# Shear modulus, minimum optical phonon frequency and maximum zone-centre phonon frequency without LO shift across crystals that contain aluminium

The table below lists the shear modulus, minimum optical phonon frequency and maximum zone-centre phonon frequency without LO shift of 10 crystals that contain aluminium, all calculated with GFN1-xTB in tblite.

| crystal | structure | shear modulus (GPa) | min. optical phonon at Γ (cm⁻¹) | max. phonon at Γ, no LO shift (cm⁻¹) |
|---|---|---|---|---|
| Al3Ga4As7 | P1 | 28.9 | 63 | 334.2 |
| Al4GaAs5 | I-4 | 28.2 | 80 | 340.9 |
| AlGa5As4P2 | R3 | 32.5 | 55 | 361.6 |
| AlGa4As4N | I-4m2 | 30.0 | 48 | 369.9 |
| Al4Ga4As3P5 | Cm | 34.7 | 54 | 385.4 |
| Al2GaP3 | P3m1 | 36.3 | 74 | 390.2 |
| Al3Ga3AsP5 | P1 | 35.8 | 85 | 394.5 |
| Al8AsP7 | R3 | 36.0 | 84 | 396.6 |
| Al5As2P3 | C2 | 34.7 | 103 | 406.2 |
| Al6AsP5 | P-4m2 | 36.1 | 66 | 425.8 |

There is a general tendency for the maximum zone-centre phonon frequency without LO shift to be higher in crystals whose shear modulus is higher, with some exceptions. The tendency does not hold for Al2GaP3 and Al5As2P3. Although the shear modulus of Al2GaP3 is higher (36.3 GPa against 34.7 GPa), its maximum zone-centre phonon frequency without LO shift is lower than that of Al5As2P3 (390.2 cm⁻¹ against 406.2 cm⁻¹).